The table lists the electron affinity, minimum direct gap and ionisation energy of 8 films that contain silicon. All values were calculated with RPBE in VASP. The structures used here come from an earlier relaxation with PBE.

```
crystal	crystal structure	film	electron affinity (eV)	minimum direct gap (eV)	ionisation energy (eV)
BeSiN2(110)	I-42d	8.6 Å	3.35	2.900	6.052
SiGeO4(001)	P2/c	7.0 Å	4.31	2.764	7.077
Si3Ge(010)	P2_1/m	5.8 Å, H-capped	2.99	2.471	5.123
Si3N4(0001)	P6_3/m	7.3 Å	3.75	1.889	5.644
SiGe(110)	zinc blende	9.9 Å, H-capped	3.33	1.191	4.518
Si3GeSn2(100)	Imm2	8.3 Å, H-capped	3.62	0.813	4.431
Si2GeC(100)	Pmn2_1	8.6 Å	4.26	0.783	4.667
SiGe2C(11-20)	P3m1	7.2 Å	4.40	0.588	4.637
```

As a rule of thumb, a higher ionisation energy comes with a larger minimum direct gap in this table. Some crystals do not follow it. Si2GeC(100) is an exception. Its ionisation energy is higher than that of SiGe(110) (4.667 eV against 4.518 eV). Yet its minimum direct gap is smaller: 0.783 eV against 1.191 eV. The largest minimum direct gap belongs to BeSiN2(110) (2.900 eV). The smallest minimum direct gap belongs to SiGe2C(11-20) (0.588 eV).